For 14 crystals that contain lanthanum, onset of strong absorption and band gap were computed at the r2SCAN level using VASP and are summarized in the table.

```
crystal                    onset of absorption above 10 per μm (eV)  band gap (eV)
La2ScAlO6 (R-3)                                               5.186           4.92
LaYO3 (cubic perovskite)                                      3.147           2.52
LaSO (Cmce)                                                   3.717           1.86
LaInO3 (cubic perovskite)                                     3.745           2.42
La2AlInO6 (R-3)                                               5.283           4.90
LaTaSn2O6 (Fm-3m)                                             2.855           1.60
LaAlO3 (R-3c)                                                 5.336           4.40
LaAl2BiO6 (P-3m1)                                             4.283           2.61
La2AlGaO6 (R-3)                                               5.369           4.77
LaYAl2O6 (P-3m1)                                              5.132           4.15
LaGaO3 (cubic perovskite)                                     4.696           3.87
LaSeO (Cmce)                                                  2.430           0.92
LaAlO3 (cubic perovskite)                                     5.189           4.02
LaScAl2O6 (P-3m1)                                             5.052           4.03
```

La2AlGaO6 has the highest onset of strong absorption in the table (5.369 eV), and LaSeO has the lowest onset of strong absorption (2.430 eV). In most cases the onset of strong absorption is higher where the band gap is larger.

For La2ScAlO6 and LaAlO3 (R-3c) the trend does not hold: La2ScAlO6 has the larger band gap (4.92 eV, 4.40 eV for LaAlO3 (R-3c)), and its onset of strong absorption of 5.186 eV is lower than the 5.336 eV of LaAlO3 (R-3c). Another exception concerns LaYAl2O6 and LaAlO3 (cubic perovskite). Although LaYAl2O6 has the larger band gap of the two (4.15 eV against 4.02 eV), the onset of strong absorption of LaYAl2O6 is lower (5.132 eV against 5.189 eV).